# Crystals of space group Pmmn compared by density and volume per atom

Here we compare density and volume per atom for 14 crystals of space group Pmmn. The values come from calculations with CHGNet 0.3.0, run in the chgnet package. Mean atomic mass needs no calculation. The formula alone gives it.

| crystal | density (g/cm³) | volume per atom (Å³) | mean atomic mass (u) |
|---|---|---|---|
| Li2VAlO4 | 3.164 | 10.221 | 19 |
| LiMnO2 | 4.014 | 9.709 | 23 |
| Ta2O5 | 7.401 | 14.165 | 63 |
| Na2BrF | 2.933 | 20.509 | 36 |
| MgCu2O3 | 5.330 | 10.353 | 33 |
| V2O5 | 3.283 | 13.141 | 26 |
| Ni3Ru | 9.990 | 11.517 | 69 |
| Nb2O5 | 4.313 | 14.621 | 38 |
| ZrHfO4 | 8.015 | 11.523 | 56 |
| TaPt3 | 19.891 | 15.991 | 192 |
| TiTa | 10.646 | 17.846 | 114 |
| ScTa | 9.144 | 20.512 | 113 |
| Ag3Sn | 9.416 | 19.501 | 111 |
| Ag3Sb | 9.286 | 19.911 | 111 |

Compare the two ends. ScTa shows the largest volume per atom, 20.512 Å³. LiMnO2 shows the smallest volume per atom, 9.709 Å³. Crystals with a higher mean atomic mass mostly have a larger volume per atom as well. The trend is not strict. Ni3Ru goes against this. Its mean atomic mass is higher than that of Na2BrF, 69 u against 36 u. Yet its volume per atom is smaller: 11.517 Å³ against 20.509 Å³. Here is a group series: V2O5 13.141 Å³, Nb2O5 14.621 Å³, Ta2O5 14.165 Å³. The volume per atom is not monotonic along it.